A look at crystals of space group P6_3mc through their band gap and mean nearest-neighbour distance

Using the unnamed code and the r2SCAN+D3(BJ) method, we computed the band gap and mean nearest-neighbour distance for 12 crystals of space group P6_3mc, and the table gathers them in one place.

| crystal | band gap (eV) | mean nearest-neighbour distance (Å) |
|---|---|---|
| H4NF | 6.6 | 1.142 |
| MgS | 4.2 | 2.438 |
| Hg3AsSe3SI | 1.6 | 2.528 |
| BiTeCl | 1.5 | 2.987 |
| BiTeI | 1.5 | 3.118 |
| GaInS2 | 1.5 | 2.428 |
| BiTeBr | 1.4 | 3.048 |
| BiTeF | 1.3 | 2.692 |
| ZrSeS | 1.0 | 2.604 |
| GaInTe2 | 0.5 | 2.683 |
| GaIn3N4 | 0.5 | 2.020 |
| MoSiC2 | 0.0 | 1.923 |

- No crystal here exceeds BiTeI in mean nearest-neighbour distance, which reaches 3.118 Å, and none falls below H4NF, at 1.142 Å.
- In this table, the mean nearest-neighbour distance and the band gap show no clear relation to each other.
- MgS and GaInS2 are a near match in mean nearest-neighbour distance (2.438 Å and 2.428 Å) but not in band gap, which is 4.2 eV for MgS and 1.5 eV for GaInS2.
- Along BiTeF 2.692 Å, BiTeCl 2.987 Å, BiTeBr 3.048 Å, BiTeI 3.118 Å, which differ only in one element taken from successive rows of the same group, the mean nearest-neighbour distance increases throughout.